Fermi velocity, density and minimum optical phonon frequency of crystals with the Heusler structure

Using SIESTA and WC, we calculated the Fermi velocity, density and minimum optical phonon frequency of 7 crystals with the Heusler structure, and the table that follows lists them for each crystal.

\begin{tabular}{lrrr}
\hline
crystal & mean Fermi velocity (×10⁵ m/s) & density (g/cm³) & min. optical phonon at Γ (cm⁻¹) \\
\hline
Mg2CdAg & 13.110 & 5.869 & 89 \\
LiAl2Pd & 10.867 & 4.939 & 196 \\
LiIn2Pd & 10.421 & 8.045 & 117 \\
LiGa2Pd & 10.336 & 7.314 & 133 \\
LiPdSn2 & 7.935 & 7.662 & 86 \\
LaInCu2 & 5.401 & 8.197 & 91 \\
MnTlNi2 & 4.627 & 11.382 & 165 \\
\hline
\end{tabular}

As for the minimum optical phonon frequency, the two ends of the range are marked by LiAl2Pd with 196 cm⁻¹ and by LiPdSn2 with 86 cm⁻¹. The density and the minimum optical phonon frequency do not appear to be related in any clear way for these crystals. The series LiAl2Pd 196 cm⁻¹, LiGa2Pd 133 cm⁻¹, LiIn2Pd 117 cm⁻¹ shows what happens when one element moves down its group: the minimum optical phonon frequency falls with every step.